Calculated formation energy and minimum direct gap for crystals that contain nitrogen

The table lists the formation energy and minimum direct gap of 8 crystals that contain nitrogen, calculated with PBE in SIESTA. The mean atomic mass is not a calculated result but follows from the formula.

```
crystal            mean atomic mass (u)  formation energy (eV/atom)  minimum direct gap (eV)
Ga3In5N8 (P-4)                     56.0                     -0.2244                    0.207
Al2Ga3InN6 (P3m1)                  38.5                     -0.7748                    0.979
Y2Ga3N5 (I4/mmm)                   45.7                     -0.8058                    0.544
Sc3GaIn2N6 (C2/m)                  43.2                     -0.9700                    0.364
YGaN2 (P3m1)                       46.7                     -0.9997                    1.235
ScAl2InN4 (I-4m2)                  33.7                     -1.0309                    1.872
YSc2In2N5 (Imm2)                   47.8                     -1.1534                    1.272
BeSiN2 (Pna2_1)                    16.3                     -1.3188                    5.285
```

As a tendency, a larger minimum direct gap goes with a lower formation energy. Compare Al2Ga3InN6 with Sc3GaIn2N6: the minimum direct gap is 0.979 eV against 0.364 eV, so larger for Al2Ga3InN6, while the formation energy of Al2Ga3InN6 is higher, -0.7748 eV/atom against -0.9700 eV/atom. Averaged over the 5 crystals that contain gallium, the formation energy is -0.7549 eV/atom. The remaining crystals average -1.1677 eV/atom. Of all the entries, Ga3In5N8 has the highest formation energy, at -0.2244 eV/atom. The lowest formation energy, -1.3188 eV/atom, is found for BeSiN2.